For 10 single layers, I give the electron affinity and ionisation energy below. These are calculated values, obtained with BLYP as implemented in Quantum ESPRESSO. Structures had been relaxed with PBE prior to these runs.

```
crystal    electron affinity (eV)  ionisation energy (eV)
ZrPtSe4                      4.72                   4.963
BiSbTe3                      4.15                   4.997
PtPbSe4                      5.07                   5.130
PtSnSe4                      4.43                   5.286
Hf3TeS5                      4.68                   5.634
Sb2S3                        4.92                   5.727
GeSnSe2S2                    5.47                   5.876
Sn2Se3S                      5.13                   5.889
TiSnS4                       6.13                   6.182
ZrSnS4                       6.08                   6.366
```

The electron affinity and the ionisation energy tend to rise together in this table. Compare ZrPtSe4 with PtSnSe4: ZrPtSe4 has the larger electron affinity (4.72 eV versus 4.43 eV), but an ionisation energy (4.963 eV) that is lower than that of PtSnSe4 (5.286 eV). PtPbSe4 compared with Hf3TeS5 is a further case. Its electron affinity is larger (5.07 eV vs. 4.68 eV), and its ionisation energy is nevertheless lower (5.130 eV vs. 5.634 eV). Averaged over the 6 crystals that contain sulfur, the ionisation energy is 5.946 eV, against 5.094 eV for the rest. I find the highest ionisation energy for ZrSnS4 (6.366 eV) and the lowest for ZrPtSe4 (4.963 eV).